**Computed values of band gap, density and lattice parameter a for crystals with the spinel structure**

VASP 6.6.1 calculations with PBE provided the band gap, density and lattice parameter a of the 6 crystals with the spinel structure in the table. Unlike the other columns, the mean atomic mass is obtained directly from the formula and not from the calculations. The volumes here were calculated with PBE, which typically yields values slightly above the measured ones and hence slightly low densities.

| crystal | mean atomic mass (u) | band gap (eV) | density (g/cm³) | a (Å) |
|---|---|---|---|---|
| Na2WO4 | 42.0 | 4.924 | 4.932 | 9.25 |
| GeFe2O4 | 35.5 | 0.000 | 5.462 | 8.45 |
| Rb2WO4 | 59.8 | 4.391 | 4.806 | 10.50 |
| K2WO4 | 46.6 | 4.774 | 4.192 | 10.11 |
| Co2SiO4 | 30.0 | 0.000 | 5.138 | 8.16 |
| AlCd2O4 | 45.1 | 0.000 | 5.831 | 8.96 |

The density tends to fall as the band gap rises across the table. Na2WO4 departs from this tendency: its band gap is larger than that of Rb2WO4 (4.924 eV against 4.391 eV), yet its density is higher (4.932 g/cm³ against 4.806 g/cm³). The 3 crystals that contain tungsten have a mean band gap of 4.696 eV, the others a mean of 0.000 eV. The band gap decreases at every step of the series Na2WO4 4.924 eV, K2WO4 4.774 eV, Rb2WO4 4.391 eV, where a single element moves down its group.